### Calculated band gap, maximum zone-centre phonon frequency without LO shift and volume per atom of crystals of space group Fm-3m

Calculations with PBEsol in the unnamed plane-wave code gave the band gap, maximum zone-centre phonon frequency without LO shift and volume per atom shown here for 9 crystals of space group Fm-3m. As a rule, PBEsol gives band gaps smaller than those measured. Not all of the crystals listed are necessarily obtainable, and calculations of this kind cannot decide this. Some exist only on paper.

| crystal | band gap (eV) | max. phonon at Γ, no LO shift (cm⁻¹) | volume per atom (Å³) |
|---|---|---|---|
| Cs2AlAgCl6 | 2.05 | 314.7 | 25.7 |
| Ba2TiSnO6 | 3.02 | 750.9 | 13.2 |
| Sr2NbAlO6 | 3.05 | 839.0 | 11.7 |
| Cs2YAgBr6 | 3.13 | 194.8 | 34.1 |
| Sr2TiSnO6 | 3.20 | 824.2 | 12.6 |
| Cs2LiLaBr6 | 3.95 | 222.1 | 34.7 |
| SiF3 | 4.06 | 650.8 | 14.6 |
| Ba2LaSbO6 | 4.17 | 736.1 | 16.0 |
| Cs2ZrF6 | 7.25 | 568.8 | 21.7 |

Cs2YAgBr6 has the lowest maximum zone-centre phonon frequency without LO shift in the table, at 194.8 cm⁻¹. The highest maximum zone-centre phonon frequency without LO shift, 839.0 cm⁻¹, is found for Sr2NbAlO6. The table shows a tendency for the volume per atom to be smaller in crystals whose maximum zone-centre phonon frequency without LO shift is higher. An exception is Cs2LiLaBr6: its maximum zone-centre phonon frequency without LO shift is higher than that of Cs2YAgBr6 (222.1 cm⁻¹ against 194.8 cm⁻¹), but its volume per atom is larger (34.7 Å³ against 34.1 Å³). For the 4 entries that contain caesium, the mean maximum zone-centre phonon frequency without LO shift is 325.1 cm⁻¹, compared with 760.2 cm⁻¹ for all other entries.